## Calculated density and minimum optical phonon frequency of crystals of space group Cm that contain nitrogen

This table holds the density and minimum optical phonon frequency for 8 crystals of space group Cm that contain nitrogen. None of it is measured: the numbers were computed with PET-MAD-S 1.6+D3(BJ), using UPET. The mean atomic mass is not a calculated result. It follows directly from the formula.

```
crystal     density (g/cm³)  min. optical phonon at Γ (cm⁻¹)  mean atomic mass (u)
Sc2GaB3N6               3.8                          -101.25                    23
VInN2Cl2                3.9                            82.46                    44
AsPI4N2                 3.9                            15.27                    80
Sc3AlInN5               5.3                           -94.07                    35
Al3GaIn2N6              5.3                            94.93                    39
GaB2AsN2                5.4                           151.57                    32
YGa4InN6                6.1                           117.50                    47
YGaIn2N4                6.1                            88.18                    56
```

Of all the entries, GaB2AsN2 has the highest minimum optical phonon frequency, at 151.57 cm⁻¹, and Sc2GaB3N6 has the lowest, at -101.25 cm⁻¹. Where the minimum optical phonon frequency is higher, the density is usually higher too. An exception to watch for is VInN2Cl2. Its minimum optical phonon frequency of 82.46 cm⁻¹ is above the -94.07 cm⁻¹ of Sc3AlInN5, and still its density (3.9 g/cm³) is lower than that of Sc3AlInN5 (5.3 g/cm³).

Read the minus signs in the frequency column as imaginary frequencies. A structure that shows one is not stable in this form, however reasonable it looks otherwise.